# Table of band gaps for crystals that contain gallium

In the following table, 15 crystals that contain gallium are compared by their band gaps, as calculated with HSE06 in VASP. The calculations start from structures previously relaxed with PBEsol. No calculation is involved in the mean atomic mass, which is obtained from the formula of each crystal.

```
crystal	mean atomic mass (u)	band gap (eV)
ScAl2GaO6 (R3)	26.5	6.484
Sc2AlGaO6 (P-6m2)	28.3	5.011
Al4GaInN6 (Cm)	31.4	3.635
LiGaS2 (P-3m1)	35.2	2.406
ScGa2InN4 (P3m1)	44.4	2.261
GaP (wurtzite)	50.3	2.216
Sc4GaInN6 (C2/m)	37.4	2.185
Cs2GaAgCl6 (Fm-3m)	65.6	2.150
Sr3NbGaO7 (I4mm)	44.8	1.688
Al2Ga3Sb5 (Cm)	87.2	1.127
LiGaSe2 (R3m)	58.7	0.918
Al2Ga3SbAs4 (R3m)	68.5	0.634
ScGaO3 (cubic perovskite)	32.5	0.000
Ga3P2N (P3m1)	47.5	0.000
AlGaTlSb3 (P3m1)	111.1	0.000
```

There is a general tendency for the band gap to be smaller when the mean atomic mass is higher. The tendency does not hold for GaP and ScGaO3: GaP has the higher mean atomic mass of the two, 50.3 u against 32.5 u, but its band gap, 2.216 eV, is larger than that of ScGaO3, 0.000 eV. Taken as a group, the 3 crystals that contain antimony average 0.587 eV in band gap. The others average 2.413 eV.